This memo covers 10 crystals of two elements. Their minimum direct gaps were calculated with GPAW using r2SCAN, and the results are tabulated below. Before these calculations, all structures had been relaxed using PBEsol. The mean atomic mass is not a calculated result: it follows directly from the chemical formula.

| crystal | structure | minimum direct gap (eV) | mean atomic mass (u) |
|---|---|---|---|
| Mg2Si | antifluorite | 2.49 | 26 |
| NaS | P6_3/mmc | 1.67 | 28 |
| Na3As | P6_3/mmc | 0.68 | 36 |
| Ga2O3 | C2/m | 2.98 | 37 |
| HfO2 | P2_1/c | 4.65 | 70 |
| HfO2 | Pca2_1 | 5.17 | 70 |
| Lu2O3 | P-3m1 | 4.58 | 80 |
| CaTe | P6_3/mmc | 2.93 | 84 |
| Hf3N4 | I-43d | 2.31 | 84 |
| Cs3Sb | Fm-3m | 1.51 | 130 |

In this table there is no clear relationship between minimum direct gap and mean atomic mass. For the 4 entries that contain oxygen, the mean minimum direct gap is 4.34 eV. The remaining entries have a mean of 1.93 eV. HfO2 (Pca2_1) shows the largest minimum direct gap in the table, at 5.17 eV, whilst Na3As shows the smallest, at 0.68 eV.